# Table of formation energy, density and volume per atom for crystals of three elements

PET-OMat-S calculations in UPET give the formation energy, density and volume per atom of the 9 crystals of three elements listed here.

| crystal | structure | formation energy (eV/atom) | density (g/cm³) | volume per atom (Å³) |
|---|---|---|---|---|
| In5Sb3As2 | R3m | -0.142 | 5.362 | 33.735 |
| Si4GeSn | Cm | 0.162 | 3.341 | 25.159 |
| ZrNbSi2 | Pmmm | -0.426 | 5.844 | 17.069 |
| Hf3MoSi4 | Pm | -0.652 | 9.446 | 16.344 |
| B3SbAs2 | P3m1 | 0.186 | 5.439 | 15.471 |
| Li2AuP | P6_3/mmc | -0.610 | 6.510 | 15.421 |
| FeSeS | P2/m | -0.396 | 6.076 | 15.203 |
| NiIr2Si6 | P-3m1 | -0.444 | 7.573 | 14.902 |
| NbVN2 | Pmm2 | -1.119 | 7.193 | 9.918 |

As a rule, where the formation energy is higher, the density is lower. One exception is Hf3MoSi4. Its formation energy is higher than that of NbVN2, -0.652 eV/atom against -1.119 eV/atom, but its density is higher, 9.446 g/cm³ against 7.193 g/cm³. Hf3MoSi4 has the highest density, 9.446 g/cm³, and Si4GeSn the lowest, 3.341 g/cm³.